Bulk modulus, formation energy and shear modulus for crystals that contain tellurium, as calculated

Here we collect 9 crystals that contain tellurium together with their bulk modulus, formation energy and shear modulus. Every value was calculated with PET-OMat-S, using UPET 0.3.1.

| crystal | structure | bulk modulus (GPa) | formation energy (eV/atom) | shear modulus (GPa) |
|---|---|---|---|---|
| Mg2Zn2TeS3 | P3m1 | 51.0 | -0.91 | 22 |
| Zn4Te2SeS | C2 | 50.5 | -0.58 | 25 |
| Zn3Cd3TeSe3S2 | Cm | 49.0 | -0.62 | 20 |
| Cd10Te3Se5S2 | Pm | 41.9 | -0.56 | 15 |
| Cd5HgTeSe5 | P3m1 | 41.3 | -0.52 | 15 |
| ZnCd2Te2Se | Imm2 | 40.1 | -0.50 | 17 |
| MgZnCd2Te4 | P222_1 | 36.2 | -0.57 | 15 |
| Cd2Hg3Te4Se | Cm | 34.1 | -0.29 | 14 |
| CdHg5Te6 | C2 | 14.4 | -0.15 | 10 |

In most of the table, the formation energy falls as the bulk modulus rises, so that a higher bulk modulus tends to come with a lower formation energy. Cd5HgTeSe5 and MgZnCd2Te4 go against the tendency. Although the bulk modulus of Cd5HgTeSe5 is higher (41.3 GPa versus 36.2 GPa), its formation energy is higher than that of MgZnCd2Te4 (-0.52 eV/atom versus -0.57 eV/atom). The formation energy is highest for CdHg5Te6, at -0.15 eV/atom, and lowest for Mg2Zn2TeS3, at -0.91 eV/atom.